### Maximum atomic spin moment and density of states near the Fermi level across point defects in crystals that contain copper

Here we report the maximum atomic spin moment and density of states near the Fermi level for 8 point defects in crystals that contain copper, all calculated with PBEsol using the unnamed code.

| crystal | crystal structure | defect | max. spin moment of an atom (μB) | DOS within 0.4 eV of the Fermi level (states/eV per atom) |
|---|---|---|---|---|
| AlCoNiCu | I-4m2 | Ni vacancy, cell of 31 atoms | 0.74 | 1.06 |
| CoCu2Ag | Pmm2 | C interstitial, cell of 33 atoms | 1.57 | 0.76 |
| Co4Cu3 | P3m1 | 5.56% Ni | 1.63 | 0.83 |
| CoCu3 | Cmcm | 16.7% Au | 1.66 | 0.72 |
| Cu3AuSn4 | P-3m1 | Mn-doped, cell of 32 atoms | 2.75 | 0.36 |
| Sr2FeCuSO3 | P4/nmm | 25% Y | 2.77 | 0.30 |
| NbCuPd6 | P4/mmm | Fe-doped, cell of 32 atoms | 3.38 | 0.71 |
| CuAu | P4/mmm | Mn-doped, cell of 32 atoms | 3.89 | 0.31 |

The density of states near the Fermi level and the maximum atomic spin moment tend to move in opposite directions: a higher density of states near the Fermi level usually comes with a smaller maximum atomic spin moment. Compare Co4Cu3 with 5.56% Ni with the C interstitial in CoCu2Ag: Co4Cu3 with 5.56% Ni has a higher density of states near the Fermi level (0.83 states/eV per atom against 0.76 states/eV per atom), and still its maximum atomic spin moment is larger (1.63 μB against 1.57 μB).